**Calculated substitution energy, distance to the site's neighbours, change in volume per atom and density of states near the Fermi level across fluorine-doped crystals**

The table below collects the calculated substitution energy, distance to the site's neighbours, change in volume per atom and density of states near the Fermi level of 6 fluorine-doped crystals, obtained with r2SCAN in the unnamed plane-wave code.

| crystal | crystal structure | defect | substitution energy (eV) | mean distance to neighbours (Å) | change in volume (%) | DOS within 0.4 eV of the Fermi level (states/eV per atom) |
|---|---|---|---|---|---|---|
| Ti2C | R-3m | F-doped, cell of 36 atoms | -1.1 | 2.2233 | -0.162 | 0.7 |
| Zr3O | P6_322 | F-doped, cell of 24 atoms | 1.9 | 2.3562 | 0.805 | 0.6 |
| CaCuO2 | P4/mmm | F-doped, cell of 32 atoms | -1.4 | 2.0118 | 0.911 | 0.2 |
| NbN | NiAs type | F-doped, cell of 36 atoms | 1.7 | 2.3199 | 1.184 | 0.2 |
| CoPtO2 | R-3m | F-doped, cell of 28 atoms | 1.1 | 2.0101 | 1.332 | 0.3 |
| Ba2CuO3 | Immm | F-doped, cell of 30 atoms | -1.8 | 2.3294 | 1.656 | 0.1 |

Broadly, the change in volume per atom and the density of states near the Fermi level move in opposite directions, with some exceptions. One exception is F-doped CoPtO2: its change in volume per atom is larger than that of F-doped CaCuO2 (1.332 % against 0.911 %), yet its density of states near the Fermi level, 0.3 states/eV per atom, is higher than that of F-doped CaCuO2, 0.2 states/eV per atom. Of the crystals listed, F-doped Ti2C has the highest density of states near the Fermi level, 0.7 states/eV per atom, and F-doped Ba2CuO3 the lowest, 0.1 states/eV per atom.

Here the defects carry no charge, and their energies assume exchange of atoms with the pure elements.